Here we give the outward shift of the neighbours and maximum shift of a host atom for 9 magnesium vacancies. These are calculated values, obtained with PET-OMat-S in UPET 0.3.1.

| crystal | crystal structure | defect | mean outward shift of neighbours (Å) | max. shift of a host atom (Å) |
|---|---|---|---|---|
| MgZnO2 | Pm | Mg vacancy (site 3 of 3), cell of 23 atoms | 0.22 | 0.24 |
| Mg2TiO4 | Imma | Mg vacancy (4-fold site), cell of 27 atoms | 0.15 | 0.22 |
| MgO | rock salt | Mg vacancy, cell of 53 atoms | 0.13 | 0.13 |
| MgS | P6_3mc | Mg vacancy (site 3 of 4), cell of 63 atoms | 0.10 | 0.12 |
| Mg5ZnS6 | C2/m | Mg vacancy (site 2 of 3), cell of 23 atoms | 0.06 | 0.09 |
| MgI2 | – | Mg vacancy, sheet, cell of 35 atoms | 0.03 | 0.06 |
| Mg5Ge | R32 | Mg vacancy (next to 2 Ge and 10 Mg), cell of 23 atoms | -0.04 | 0.15 |
| MgZn2CdSe4 | P-42m | Mg vacancy, cell of 31 atoms | -0.14 | 0.19 |
| Mg2CdHgTe4 | Pm | Mg vacancy (site 1 of 2), cell of 31 atoms | -0.21 | 0.30 |

Knowing the maximum shift of a host atom of a crystal in this set tells us little about its outward shift of the neighbours. The largest maximum shift of a host atom in the table, 0.30 Å, is found for the Mg vacancy in Mg2CdHgTe4. At the other end, the Mg vacancy in MgI2 has the smallest maximum shift of a host atom, 0.06 Å.